Here are 10 crystals that contain oxygen with their maximum atomic spin moment and formation energy. The values come from PBE+U calculations run in VASP 6.6.1. The mean atomic mass isn't a calculated result. It follows directly from the formula.

| crystal | structure | max. spin moment of an atom (μB) | formation energy (eV/atom) | mean atomic mass (u) |
|---|---|---|---|---|
| NaVNiO4 | Cmcm | 1.8 | −2.031 | 28 |
| K6TiMnO7 | Pc | 2.9 | −2.165 | 30 |
| VCuO2F2 | P2_1/c | 1.0 | −2.153 | 31 |
| V3CdO7 | R-3 | 1.0 | −2.243 | 34 |
| CsNbV3O9 | Pmn2_1 | 1.1 | −2.611 | 37 |
| FeRhO3 | Pnma | 4.2 | −1.326 | 41 |
| NbInCo2O6 | P1 | 2.7 | −2.058 | 42 |
| Ba3Fe2Ge4O14 | C2 | 4.3 | −2.434 | 45 |
| GdAlO3 | Pnma | 6.8 | −3.683 | 46 |
| Sr3FeIrO6 | R-3c | 4.2 | −2.388 | 55 |

- For the 4 crystals that contain vanadium, the mean maximum atomic spin moment is 1.2 μB. For all the others it is 4.2 μB.
- Going up in maximum atomic spin moment, the mean atomic mass mostly goes up as well: a larger maximum atomic spin moment tends to come with a higher mean atomic mass.
- One exception is K6TiMnO7 compared with CsNbV3O9: the maximum atomic spin moment of K6TiMnO7 is larger (2.9 μB against 1.1 μB), but its mean atomic mass is lower, at 30 u against 37 u.